I ran SevenNet-0 calculations in SevenNet on 10 films with (100) faces to get their surface energy and mean nearest-neighbour distance. The table gives the results.

```json
[
  {"crystal": "Na5Br4Cl(100)", "crystal structure": "I4/mmm", "film": "6.3 Å", "surface energy (J/m²)": 0.301, "mean nearest-neighbour distance (Å)": 2.9058},
  {"crystal": "TiO2(100)", "crystal structure": "C2/m", "film": "5.9 Å", "surface energy (J/m²)": 0.405, "mean nearest-neighbour distance (Å)": 1.8669},
  {"crystal": "La2Sb(100)", "crystal structure": "I4/mmm", "film": "9.1 Å", "surface energy (J/m²)": 0.515, "mean nearest-neighbour distance (Å)": 3.2667},
  {"crystal": "ZrTiO4(100)", "crystal structure": "I-4m2", "film": "5.8 Å", "surface energy (J/m²)": 0.600, "mean nearest-neighbour distance (Å)": 1.9120},
  {"crystal": "Mn2Ga5(100)", "crystal structure": "P4/mbm", "film": "4.3 Å", "surface energy (J/m²)": 0.989, "mean nearest-neighbour distance (Å)": 2.4743},
  {"crystal": "Al5As4P(100)", "crystal structure": "I-4", "film": "8.9 Å", "surface energy (J/m²)": 1.087, "mean nearest-neighbour distance (Å)": 2.4254},
  {"crystal": "Ni2SiGe(100)", "crystal structure": "Pmn2_1", "film": "10.1 Å", "surface energy (J/m²)": 1.257, "mean nearest-neighbour distance (Å)": 2.3058},
  {"crystal": "MnFe6(100)", "crystal structure": "C2/m", "film": "13.3 Å", "surface energy (J/m²)": 1.774, "mean nearest-neighbour distance (Å)": 2.4128},
  {"crystal": "CoB(100)", "crystal structure": "Pnma", "film": "7.7 Å", "surface energy (J/m²)": 2.587, "mean nearest-neighbour distance (Å)": 1.9499},
  {"crystal": "RuRe3(100)", "crystal structure": "Imm2", "film": "8.2 Å", "surface energy (J/m²)": 3.075, "mean nearest-neighbour distance (Å)": 2.5834}
]
```

The mean nearest-neighbour distance and the surface energy appear unrelated here. The mean nearest-neighbour distance hardly differs between ZrTiO4(100) (1.9120 Å) and CoB(100) (1.9499 Å), while the surface energy does, 0.600 J/m² against 2.587 J/m².